Results for crystals of space group P3m1 that contain selenium, minimum direct gaps

Calculated here with PBE in GPAW: minimum direct gaps of 10 crystals of space group P3m1 that contain selenium, one row per crystal. For the structures, a prior PBEsol relaxation was used. The mean atomic mass follows from the formula alone and is not an output of the runs.

| crystal | mean atomic mass (u) | minimum direct gap (eV) |
|---|---|---|
| ZnBeSe2 | 58.08 | 2.32 |
| MgZnSe2 | 61.91 | 1.67 |
| MgCdSe2 | 73.66 | 1.39 |
| Mg3Zn2CdSe6 | 65.83 | 1.34 |
| Mg4TeSeS2 | 45.99 | 1.33 |
| Mg2Zn3CdSe6 | 69.25 | 1.16 |
| Zn3Pb3Se5S | 103.72 | 0.75 |
| MgCd3TeSe3 | 90.76 | 0.72 |
| Zn4TeSe2S | 72.39 | 0.45 |
| MgHgSe2 | 95.71 | 0.31 |

- Range of minimum direct gap: from 0.31 eV for MgHgSe2 up to 2.32 eV for ZnBeSe2.
- On the whole, minimum direct gap and mean atomic mass move in opposite directions. Where the minimum direct gap is larger, the mean atomic mass is mostly lower.
- An exception is MgZnSe2 against Mg4TeSeS2. Its minimum direct gap is larger (1.67 eV against 1.33 eV), yet its mean atomic mass is higher (61.91 u against 45.99 u).
- One more exception: MgCdSe2 has a larger minimum direct gap than Mg2Zn3CdSe6 (1.39 eV against 1.16 eV), and yet its mean atomic mass of 73.66 u is higher than Mg2Zn3CdSe6's 69.25 u.
- Replacing one element by the next one down its group lowers the minimum direct gap every time: MgZnSe2 1.67 eV, MgCdSe2 1.39 eV, MgHgSe2 0.31 eV.